# Density and effective electron mass across crystals of space group R-3

Let's start with the table. It has 13 crystals of space group R-3, and the density and effective electron mass for each come from calculations with r2SCAN in GPAW 26.7.0.

```
crystal   density (g/cm³)  electron mass (mₑ)
AlInO3                6.0                0.30
AgSbO3                6.7                0.26
NaTaO3                6.5                2.19
LiNbO3                4.4                2.49
LiPF6                 2.9                0.78
Sr3WO6                5.6                1.34
Ca3WO6                4.8                1.64
Li3SbS3               2.7                0.90
Ba3WO6                6.2                0.96
LuScB2S6              3.6                1.06
LiSbF6                4.0                0.93
NaY2FeO6              5.0                1.95
BaSnF6                5.2                0.62
```

For effective electron mass, the two ends are LiNbO3 at 2.49 mₑ and AgSbO3 at 0.26 mₑ. So here the density doesn't follow the effective electron mass in any obvious way.